**Calculated values for crystals of space group P3m1, elastic constant C13, maximum zone-centre phonon frequency without LO shift and elastic constant C12**

Using PET-MAD-S 1.6 in UPET, we computed the elastic constant C13, maximum zone-centre phonon frequency without LO shift and elastic constant C12 of 8 crystals of space group P3m1. The table summarizes what came out.

```
crystal	C13 (GPa)	max. phonon at Γ, no LO shift (cm⁻¹)	C12 (GPa)
GaAuSe2	-1.83	240.4	16
LuZnAgP2	54.28	307.4	72
GaCuSeS	43.56	312.3	57
Cu3SeS2	72.85	329.0	74
TiNbCN	154.48	673.5	89
ZrTaNb4N6	84.44	679.2	162
Si3Ge2Sn3C4	48.43	868.6	76
AlInBN3	120.94	1210.0	470
```

The highest maximum zone-centre phonon frequency without LO shift in the table belongs to AlInBN3, and the lowest maximum zone-centre phonon frequency without LO shift belongs to GaAuSe2. Sorting by maximum zone-centre phonon frequency without LO shift and by elastic constant C12 gives broadly similar orders, since crystals with a higher maximum zone-centre phonon frequency without LO shift tend to have a higher elastic constant C12.

GaCuSeS and LuZnAgP2 go against this tendency. The maximum zone-centre phonon frequency without LO shift of GaCuSeS (312.3 cm⁻¹) is higher than that of LuZnAgP2 (307.4 cm⁻¹), yet its elastic constant C12 (57 GPa) is lower than the elastic constant C12 of LuZnAgP2 (72 GPa). Group the rows into the 3 crystals that contain selenium and the rest. The first group has a mean maximum zone-centre phonon frequency without LO shift of 293.9 cm⁻¹, the second a mean of 747.7 cm⁻¹.